### Screening of crystals that contain ruthenium by density of states near the Fermi level, formation energy and mean nearest-neighbour distance

We ran PBE calculations in VASP for 12 crystals that contain ruthenium. The table gives the resulting density of states near the Fermi level, formation energy and mean nearest-neighbour distance for each of them.

| crystal | structure | DOS within 0.2 eV of the Fermi level (states/eV per atom) | formation energy (eV/atom) | mean nearest-neighbour distance (Å) |
|---|---|---|---|---|
| LaYRu4P4 | C2/m | 0.4 | -1.027 | 2.4998 |
| TiTa2NbRu4 | Cmmm | 0.9 | -0.393 | 2.7009 |
| Al3NiCuRu3 | Amm2 | 0.9 | -0.410 | 2.5530 |
| Ti2TaAlRu4 | P4/mmm | 0.2 | -0.729 | 2.6723 |
| HfRuSi2 | Pmma | 0.6 | -0.516 | 2.5329 |
| RuGeSe4 | Cmmm | 0.8 | 0.008 | 2.5043 |
| CoRuSi2 | P2_1 | 0.4 | -0.578 | 2.3427 |
| RuSi | P4/nmm | 0.5 | -0.473 | 2.4141 |
| HfRuC | P-62m | 0.5 | -0.330 | 2.3688 |
| SrRuS3 | cubic perovskite | 0.7 | -0.647 | 2.5721 |
| TiCo2RuSi4 | R-3m | 0.5 | -0.490 | 2.3886 |
| Fe3RuSn4 | R3 | 1.0 | 0.137 | 2.6362 |

As a rule, though not without exceptions, a crystal with a higher formation energy in this table also has a higher density of states near the Fermi level. Compare RuSi with SrRuS3: the formation energy is higher for RuSi (-0.473 eV/atom against -0.647 eV/atom), while the density of states near the Fermi level is lower (0.5 states/eV per atom against 0.7 states/eV per atom). Among these crystals, Fe3RuSn4 has the highest density of states near the Fermi level, at 1.0 states/eV per atom, while Ti2TaAlRu4 has the lowest density of states near the Fermi level, at 0.2 states/eV per atom.